The table below collects the Fermi velocity and elastic constant C12 for 14 crystals of two elements. Every value comes from a vdW-DF-C09 calculation carried out in SIESTA 5.4.2.

```
crystal     structure  mean Fermi velocity (×10⁵ m/s)  C12 (GPa)
Ni3Si      Cu3Au type                           1.682     179.69
Fe3Si      Cu3Au type                           2.192     215.01
VAu3       Cu3Au type                           3.079     151.82
TiS2        CdI2 type                           3.342      31.16
VRu3       Cu3Au type                           4.478     243.60
LaCu        CsCl type                           4.827      50.28
VRh3       Cu3Au type                           4.854     204.35
RhW           WC type                           4.903     294.54
PtTe2       CdI2 type                           5.830      52.26
LaAu        CsCl type                           6.069      74.68
WMo         CsCl type                           6.444     196.78
Cd2Si    antifluorite                           9.618      54.67
AgPb        CsCl type                          11.457      67.61
AgSn        CsCl type                          12.240      81.46
```

The elastic constant C12 is highest for RhW, with 294.54 GPa, and lowest for TiS2, with 31.16 GPa. In this table, the Fermi velocity and the elastic constant C12 show no clear relation to each other. Averaged over the 5 crystals that belong to the Cu3Au type, the elastic constant C12 is 198.89 GPa. For the remaining crystals the mean is 100.38 GPa. Although the Fermi velocity of LaCu is close to that of RhW, at 4.827 ×10⁵ m/s compared with 4.903 ×10⁵ m/s, the two crystals have clearly different elastic constants C12, 50.28 GPa for LaCu and 294.54 GPa for RhW.